What follows is a table of 7 crystals of space group R-3c that contain oxygen. For each, the mean nearest-neighbour distance, band gap and lattice parameter c come from calculations with LAK, carried out in VASP 6.6.1.

| crystal | mean nearest-neighbour distance (Å) | band gap (eV) | c (Å) |
|---|---|---|---|
| Ba4PdO6 | 2.343 | 1.654 | 12.825 |
| LaAlO3 | 2.042 | 4.495 | 13.209 |
| LiOsO3 | 1.919 | 0.000 | 13.210 |
| SrSnO3 | 2.161 | 2.701 | 13.986 |
| LaScO3 | 2.168 | 4.771 | 14.042 |
| TaHO3 | 1.579 | 3.066 | 14.416 |
| NaNO3 | 1.478 | 3.653 | 15.848 |

No crystal here exceeds NaNO3 in lattice parameter c, which reaches 15.848 Å, and none falls below Ba4PdO6, at 12.825 Å. The lattice parameter c and the mean nearest-neighbour distance are broadly linked in an inverse way, in that crystals with a larger lattice parameter c mostly show a smaller mean nearest-neighbour distance. Compare LaScO3 and LaAlO3: the lattice parameter c is larger for LaScO3 (14.042 Å, against 13.209 Å), while the mean nearest-neighbour distance is larger (2.168 Å, against 2.042 Å).